Table of mean nearest-neighbour distance, density, formation energy and minimum direct gap for crystals that contain oxygen

The following table reports calculated mean nearest-neighbour distance, density, formation energy and minimum direct gap for 9 crystals that contain oxygen. The calculations were made with PBEsol, and the unnamed code was used throughout.

```
crystal              mean nearest-neighbour distance (Å)  density (g/cm³)  formation energy (eV/atom)  minimum direct gap (eV)
GaHO2 (Pnma)                                      1.3880            5.230                       -1.66                      3.6
ScGaB2O6 (R-3)                                    1.5163            4.167                       -2.65                      4.6
SiO2 (I-42d)                                      1.6195            2.190                       -2.86                      5.8
Ta2O5 (Pbam)                                      1.8587            6.022                       -2.79                      3.0
LuAlO3 (R-3c)                                     1.9428            8.424                       -3.33                      5.1
ZrAl2PbO6 (R32)                                   1.9705            7.148                       -2.62                      2.8
BaSrTi2O6 (R3m)                                   2.0564            5.649                       -3.24                      2.1
Ca2Hf2S3O3 (Fmm2)                                 2.2367            5.556                       -2.56                      1.6
LaCu2BiSe2O2 (P4mm)                               2.3968            8.049                       -1.36                      0.3
```

The minimum direct gap ranges from 0.3 eV for LaCu2BiSe2O2 to 5.8 eV for SiO2. As a rule, the mean nearest-neighbour distance and the minimum direct gap move in opposite directions in this table, although individual crystals may depart from this. An exception is found in SiO2 and GaHO2. The mean nearest-neighbour distance of SiO2 is larger (1.6195 Å against 1.3880 Å), but its minimum direct gap, at 5.8 eV, is larger than that of GaHO2, at 3.6 eV. Although the mean nearest-neighbour distance of LuAlO3 (1.9428 Å) is close to that of ZrAl2PbO6 (1.9705 Å), their minimum direct gaps differ markedly: 5.1 eV against 2.8 eV.